Using CP2K, I obtained the densities of states near the Fermi level of 12 crystals of three elements at the LDA level. These calculated values are listed in the table. I took the crystal structures from earlier relaxations performed with PBEsol. I obtained the mean atomic mass from the chemical formula alone, not from the calculations.

| crystal | structure | mean atomic mass (u) | DOS within 0.2 eV of the Fermi level (states/eV per atom) |
|---|---|---|---|
| MnFeGe2 | P2_1 | 64.01 | 0.698 |
| Zr3CN2 | P-3m1 | 52.28 | 0.300 |
| V6NiSn | Pm-3 | 60.38 | 1.707 |
| Zr6NiTe2 | P-62m | 95.69 | 0.598 |
| Al3CuAg | P2/m | 50.47 | 0.273 |
| Co4SiGe | P-6m2 | 56.07 | 0.992 |
| Mn2CuSn | Ama2 | 73.03 | 0.757 |
| Cu4SnAs | P4mm | 74.64 | 0.302 |
| Ti4CN3 | Pmmm | 30.69 | 0.385 |
| ZrTiSi4 | F222 | 41.91 | 0.349 |
| TiGaNi | P-62m | 58.76 | 0.612 |
| Cu3Ag3Sn2 | Pmm2 | 93.96 | 0.266 |

Across this set, the mean atomic mass does not follow the density of states near the Fermi level in any clear way. I find a mean density of states near the Fermi level of 0.972 states/eV per atom for the 3 crystals that contain nickel, and of 0.480 states/eV per atom for the rest. In this set, the density of states near the Fermi level is highest for V6NiSn and lowest for Cu3Ag3Sn2, at 1.707 states/eV per atom and 0.266 states/eV per atom respectively.